This table holds the surface energy, band gap and density of states near the Fermi level of 8 films that contain aluminium. All values were computed in GPAW with local orbitals at the PBEsol level.

| crystal | crystal structure | film | surface energy (J/m²) | band gap (eV) | DOS within 0.2 eV of the Fermi level (states/eV per atom) |
|---|---|---|---|---|---|
| Al2CoRu(110) | Heusler | 8.2 Å | 2.6 | 0.0 | 0.9 |
| AlInSbAs(11-20) | R3m | 7.8 Å | 0.5 | 0.0 | 0.3 |
| ZnAl4Cu(100) | I422 | 9.1 Å | 1.3 | 0.0 | 0.4 |
| AlGaAu(110) | P4mm | 8.6 Å | 0.9 | 0.0 | 0.3 |
| AlCoCu(110) | half-Heusler | 7.7 Å | 1.1 | 0.0 | 1.1 |
| AlGaBSb3(11-20) | P3m1 | 6.2 Å | 0.5 | 0.0 | 0.2 |
| GaAlSb2(010) | Cm | 5.5 Å | 0.3 | 0.0 | 0.3 |
| Al2CoCu(110) | P4/mmm | 10.1 Å | 1.8 | 0.0 | 0.5 |

The highest surface energy in the set belongs to Al2CoRu(110) at 2.6 J/m², the lowest to GaAlSb2(010) at 0.3 J/m². Sorting by surface energy roughly sorts by density of states near the Fermi level as well, in the same direction.

Al2CoCu(110) and AlCoCu(110) go the other way. Although the surface energy of Al2CoCu(110) is higher (1.8 J/m² versus 1.1 J/m²), its density of states near the Fermi level of 0.5 states/eV per atom is lower than the 1.1 states/eV per atom found for AlCoCu(110). Split by whether they contain cobalt, the crystals give mean surface energies of 1.8 J/m² (the 3 that do) and 0.7 J/m² (the rest).